The table reports outward shift of the neighbours, maximum shift of a host atom and defect formation energy for 10 indium vacancies in crystals that contain nitrogen. These values were not measured but calculated, with PET-OMat-S in UPET.

| crystal | crystal structure | defect | mean outward shift of neighbours (Å) | max. shift of a host atom (Å) | defect formation energy (eV) |
|---|---|---|---|---|---|
| Al2In2P3N | P3m1 | In vacancy (next to 3 N and 1 P), cell of 31 atoms | 0.260 | 0.428 | 4.41 |
| GaIn7N8 | P3m1 | In vacancy (site 5 of 7), cell of 47 atoms | 0.235 | 0.245 | 5.87 |
| AlIn3N4 | R3m | In vacancy (site 1 of 3), cell of 31 atoms | 0.184 | 0.210 | 5.85 |
| GaInN2 | P3m1 | In vacancy (site 2 of 2), cell of 31 atoms | 0.155 | 0.175 | 5.53 |
| Y3InN4 | R-3m | In vacancy, +1.2% biaxial strain in the (0001) plane, cell of 31 atoms | 0.120 | 0.121 | 4.66 |
| ScInN2 | P3m1 | In vacancy (site 2 of 3), cell of 35 atoms | 0.113 | 0.117 | 4.26 |
| ScAlInN3 | P3m1 | In vacancy, cell of 23 atoms | 0.093 | 0.102 | 3.71 |
| AlGa3In2N6 | P3m1 | In vacancy (site 1 of 2), cell of 35 atoms | 0.061 | 0.197 | 5.46 |
| Ca4In2N | I4_1/amd | In vacancy, cell of 27 atoms | 0.017 | 0.105 | 1.73 |
| Al3In3P2N4 | P3m1 | In vacancy (site 2 of 3), cell of 35 atoms | −0.407 | 0.615 | −0.51 |

Values of the defect formation energy range from −0.51 eV for the In vacancy in Al3In3P2N4 to 5.87 eV for the In vacancy in GaIn7N8. Crystals with a higher defect formation energy tend to have a larger outward shift of the neighbours as well. One deviation is seen for the In vacancy in GaInN2 compared with the In vacancy in Al2In2P3N: the defect formation energy is higher for the In vacancy in GaInN2 (5.53 eV) than for the In vacancy in Al2In2P3N (4.41 eV), whereas the outward shift of the neighbours of the In vacancy in GaInN2 (0.155 Å) is smaller than that of the In vacancy in Al2In2P3N (0.260 Å). Averaged over the 3 crystals that contain gallium, the defect formation energy is 5.62 eV. For the other crystals, the average is 3.44 eV. The defect energies are stated for neutral defects, with atoms exchanged with the pure elements.